## Computed lattice parameter a and density for a set of crystals of space group R3 that contain oxygen

UPET 0.3.1 calculations at the PET-MAD-S 1.6 level supplied the lattice parameter a and density of the 8 crystals of space group R3 that contain oxygen collected here.

| crystal | a (Å) | density (g/cm³) |
|---|---|---|
| MgCdPb2O6 | 5.57 | 8.21 |
| MgCdSn2O6 | 5.38 | 6.47 |
| ScGa2InO6 | 5.21 | 6.07 |
| NaLiTaVO6 | 5.20 | 5.60 |
| Li2VBiO6 | 5.20 | 5.61 |
| MgCdGe2O6 | 5.04 | 5.99 |
| Li2TaVO6 | 5.03 | 5.73 |
| LiV2HO6 | 4.75 | 3.62 |

The largest lattice parameter a in the table belongs to MgCdPb2O6, at 5.57 Å, and the smallest lattice parameter a to LiV2HO6, at 4.75 Å. In most rows, density and lattice parameter a move together: a higher density usually comes with a larger lattice parameter a. The rule does not hold for every pair. Li2TaVO6 has a higher density than NaLiTaVO6 (5.73 g/cm³ against 5.60 g/cm³), yet a smaller lattice parameter a (5.03 Å against 5.20 Å). Those that contain vanadium, 4 in all, reach a mean lattice parameter a of 5.04 Å, while the remaining crystals average 5.30 Å. Down a group, the lattice parameter a grows at each step in this series: MgCdGe2O6 5.04 Å, MgCdSn2O6 5.38 Å, MgCdPb2O6 5.57 Å.